Here 8 crystals that contain gold are compared by their density of states near the Fermi level, elastic constant C11 and elastic constant C33, each value calculated with PBE as implemented in VASP.

| crystal | structure | DOS within 0.2 eV of the Fermi level (states/eV per atom) | C11 (GPa) | C33 (GPa) |
|---|---|---|---|---|
| Zr4CoAu | I422 | 1.3 | 168 | 178 |
| CuAuSn2 | P-3m1 | 0.3 | 101 | 143 |
| InAgAu3 | P3m1 | 0.3 | 90 | 113 |
| LaAu3 | P4/mmm | 0.4 | 100 | 94 |
| La2ZnAu | P4/mmm | 0.9 | 79 | 70 |
| CsNaAu2 | P4/mmm | 0.1 | 26 | 46 |
| In3Au | P4/mmm | 0.4 | 49 | 45 |
| NaAuHg | P-6m2 | 0.3 | 74 | 18 |

The elastic constant C11 ranges from 26 GPa for CsNaAu2 up to 168 GPa for Zr4CoAu. Next, set elastic constant C11 against elastic constant C33. On the whole, the crystals with a higher elastic constant C11 are those with a higher elastic constant C33. NaAuHg runs against this trend. Its elastic constant C11 is higher than that of CsNaAu2 (74 GPa against 26 GPa), yet its elastic constant C33 is lower (18 GPa against 46 GPa).